Calculated minimum direct gap, electron affinity and ionisation energy of films with (100) faces that contain selenium

This table contains 9 films with (100) faces that contain selenium. Their minimum direct gap, electron affinity and ionisation energy were computed in Quantum ESPRESSO 7.5 with PBEsol. The structures used here had been relaxed beforehand with PBE.

```
crystal	crystal structure	film	minimum direct gap (eV)	electron affinity (eV)	ionisation energy (eV)
Si3Se2O4(100)	–	8 Å, Se at the surface	3.58	2.4	5.79
SnPbSe2(100)	P4/nmm	8.7 Å	0.84	3.7	4.51
Pb3TeSe2(100)	Immm	8.9 Å	0.79	3.9	4.67
Cd3TeSeS(100)	Imm2	6.6 Å	1.17	4.2	5.41
GeSe2(100)	Fdd2	12.7 Å	1.15	4.3	5.46
Zr2Ti2SeO7(100)	–	8 Å, Se at the surface	2.47	4.5	7.01
Sr3Cd3Ge3Te8Se4(100)	–	13 Å, Se at the surface	0.69	4.7	5.42
SiSnSeO3(100)	–	9 Å, Se at the surface	0.47	4.7	5.21
Hf2SeO3(100)	–	10 Å, Se at the surface	0.91	4.8	5.71
```

The lowest ionisation energy was calculated for SnPbSe2(100) and the highest for Zr2Ti2SeO7(100), with values of 4.51 eV and 7.01 eV respectively. A tendency is seen for the ionisation energy to rise with the minimum direct gap: a larger minimum direct gap mostly goes with a higher ionisation energy.

This tendency is not followed by SnPbSe2(100) and Sr3Cd3Ge3Te8Se4(100). Although SnPbSe2(100) has the larger minimum direct gap (0.84 eV, compared with 0.69 eV for Sr3Cd3Ge3Te8Se4(100)), its ionisation energy of 4.51 eV is lower than the 5.42 eV of Sr3Cd3Ge3Te8Se4(100). The 4 crystals that contain oxygen have a mean ionisation energy of 5.93 eV. For the others, the mean is 5.09 eV.